Here you will find 9 crystals of space group P-3m1 that contain iron, each with its volume per atom, net spin moment per atom and formation energy. None of these values are measured. They come from PBEsol calculations run in GPAW.

```
crystal   volume per atom (Å³)  net moment per atom (μB)  formation energy (eV/atom)
Ti2VFe3                  12.13                      0.10                       −0.36
TiV2Fe3                  11.85                      0.25                       −0.25
Fe5CuSe6                 14.71                      0.40                       −0.13
Al2FeCo3                 11.25                      0.83                       −0.42
Zn2Fe3Au                 12.99                      1.20                        0.02
AlFe2Co3                 11.21                      1.61                       −0.24
Fe3Co2Pd                 11.93                      2.02                        0.07
Fe3Co2Ni                 11.08                      2.03                        0.02
MnFe3Co2                 11.05                      2.07                        0.05
```

Fe5CuSe6 has the largest volume per atom in the table, at 14.71 Å³. The smallest volume per atom belongs to MnFe3Co2, at 11.05 Å³. Across the table, a larger volume per atom tends to go with a smaller net spin moment per atom.

Zn2Fe3Au and TiV2Fe3 are an example where the tendency fails: the volume per atom of Zn2Fe3Au is larger (12.99 Å³ against 11.85 Å³), and still its net spin moment per atom, 1.20 μB, is larger than the 0.25 μB found for TiV2Fe3. On average, the volume per atom is 11.30 Å³ for the 5 crystals that contain cobalt, and 12.92 Å³ for the rest. With volumes per atom of 11.85 Å³ and 11.93 Å³, TiV2Fe3 and Fe3Co2Pd are nearly alike in this respect. Their net spin moments per atom, however, are 0.25 μB and 2.02 μB.